Mean nearest-neighbour distance, work function and density of states near the Fermi level of films that contain palladium

The table lists mean nearest-neighbour distance, work function and density of states near the Fermi level for 10 films that contain palladium, calculated with PBEsol in GPAW.

| crystal | crystal structure | film | mean nearest-neighbour distance (Å) | work function (eV) | DOS within 0.2 eV of the Fermi level (states/eV per atom) |
|---|---|---|---|---|---|
| Lu2Pd2Pb(100) | P4/mbm | 3.8 Å | 2.78 | 3.674 | 0.64 |
| BaPd2As2(100) | I4/mmm | 6.7 Å | 2.65 | 3.718 | 0.54 |
| LaPd2Ge2(100) | I4/mmm | 8.7 Å | 2.60 | 4.022 | 0.63 |
| LaAl2Pd2(100) | P4/nmm | 8.8 Å | 2.60 | 3.917 | 0.73 |
| CuAu2Pd3(11-20) | – | 8 Å, Cu at the surface | 2.58 | 4.830 | 0.87 |
| Li2GaPd(110) | F-43m | 10.6 Å | 2.54 | 3.746 | 0.35 |
| CoPd(10-10) | – | 9 Å, Co at the surface | 2.51 | 5.044 | 1.57 |
| Co2Pd(0001) | – | 12 Å, Pd at the surface | 2.43 | 5.152 | 0.88 |
| NiPdSiGe(010) | P2_1/m | 5.2 Å | 2.30 | 4.546 | 0.41 |
| FePdSi4(11-20) | R-3m | 7.5 Å | 2.30 | 4.820 | 0.55 |

In most pairs of crystals, the one with the larger work function has the smaller mean nearest-neighbour distance. The tendency does not hold for CoPd(10-10) and NiPdSiGe(010). Although the work function of CoPd(10-10) is larger (5.044 eV compared with 4.546 eV), its mean nearest-neighbour distance of 2.51 Å is larger than the 2.30 Å of NiPdSiGe(010).